Crystals that contain antimony, calculated minimum optical phonon frequency and mean nearest-neighbour distance

This record gives calculated minimum optical phonon frequency and mean nearest-neighbour distance for 15 crystals that contain antimony. The calculations were run in SIESTA with AM05. The mean atomic mass was not a result of the calculations. It followed from the chemical formula.

\begin{tabular}{lrrrr}
\hline
crystal & structure & min. optical phonon at Γ (cm⁻¹) & mean atomic mass (u) & mean nearest-neighbour distance (Å) \\
\hline
InSb & wurtzite & 31.4 & 118.3 & 2.842 \\
GaIn2Sb3 & P3m1 & 33.0 & 110.8 & 2.756 \\
LiZnSb & half-Heusler & 151.7 & 64.7 & 2.749 \\
AlGaIn2Sb4 & P-42m & 41.7 & 101.7 & 2.727 \\
In4Sb3P & P-43m & 42.2 & 106.9 & 2.706 \\
AlGaInSb3 & P3m1 & 35.3 & 96.1 & 2.696 \\
AlSb & Pa-3 & 53.0 & 74.4 & 2.656 \\
MgSiSb2 & P3m1 & 31.9 & 74.0 & 2.626 \\
AlIn2SbAs2 & Imm2 & 46.7 & 88.0 & 2.617 \\
In3SbP2 & P3m1 & 35.8 & 88.0 & 2.607 \\
ScNiSb & half-Heusler & 214.9 & 75.1 & 2.607 \\
GaCu6Sb & Pmm2 & 91.1 & 71.6 & 2.565 \\
Al2SbP & P-4m2 & 95.2 & 51.7 & 2.486 \\
Cu3SbS4 & I-42m & 77.5 & 55.1 & 2.304 \\
InBSbAs & Pmm2 & 41.7 & 80.6 & 2.293 \\
\hline
\end{tabular}

Of all entries, ScNiSb had the highest minimum optical phonon frequency (214.9 cm⁻¹) and InSb the lowest (31.4 cm⁻¹). In most cases, the crystals with the higher minimum optical phonon frequency showed the lower mean atomic mass. The trend did not hold for In4Sb3P compared with MgSiSb2. Although In4Sb3P had the higher minimum optical phonon frequency (42.2 cm⁻¹ versus 31.9 cm⁻¹), its mean atomic mass (106.9 u) was higher than that of MgSiSb2 (74.0 u).